**Crystals of three elements: bulk moduli**

Computed with PET-OMat-S (UPET): bulk moduli for 13 crystals of three elements. The mean atomic mass is not a computed result, it follows from the formula.

```json
[
  {"crystal": "PdPt5Ge3", "structure": "Amm2", "bulk modulus (GPa)": 172.55, "mean atomic mass (u)": 144.41},
  {"crystal": "VWGe4", "structure": "Pmc2_1", "bulk modulus (GPa)": 143.88, "mean atomic mass (u)": 87.55},
  {"crystal": "ZrHf3N4", "structure": "I4/mmm", "bulk modulus (GPa)": 250.73, "mean atomic mass (u)": 85.34},
  {"crystal": "BaZn3Ga", "structure": "I4mm", "bulk modulus (GPa)": 42.41, "mean atomic mass (u)": 80.64},
  {"crystal": "RuOs3P8", "structure": "C2/m", "bulk modulus (GPa)": 200.70, "mean atomic mass (u)": 76.63},
  {"crystal": "TiCo2Sn", "structure": "Heusler", "bulk modulus (GPa)": 156.30, "mean atomic mass (u)": 71.11},
  {"crystal": "Ni6MoSn", "structure": "Pmm2", "bulk modulus (GPa)": 193.20, "mean atomic mass (u)": 70.85},
  {"crystal": "Ga2Fe9Ge", "structure": "I4/mmm", "bulk modulus (GPa)": 113.25, "mean atomic mass (u)": 59.56},
  {"crystal": "Mg3ZnSe4", "structure": "R-3m", "bulk modulus (GPa)": 59.93, "mean atomic mass (u)": 56.77},
  {"crystal": "AlFe2Co3", "structure": "P4/mmm", "bulk modulus (GPa)": 170.45, "mean atomic mass (u)": 52.58},
  {"crystal": "HfFe2O4", "structure": "spinel", "bulk modulus (GPa)": 138.49, "mean atomic mass (u)": 50.60},
  {"crystal": "TiNbN2", "structure": "P2/m", "bulk modulus (GPa)": 269.72, "mean atomic mass (u)": 42.20},
  {"crystal": "NbSi4C5", "structure": "I-4m2", "bulk modulus (GPa)": 196.70, "mean atomic mass (u)": 26.53}
]
```

Sorting by the mean atomic mass does not sort the bulk modulus in any clear way. TiNbN2 has the highest bulk modulus (269.72 GPa), BaZn3Ga the lowest (42.41 GPa).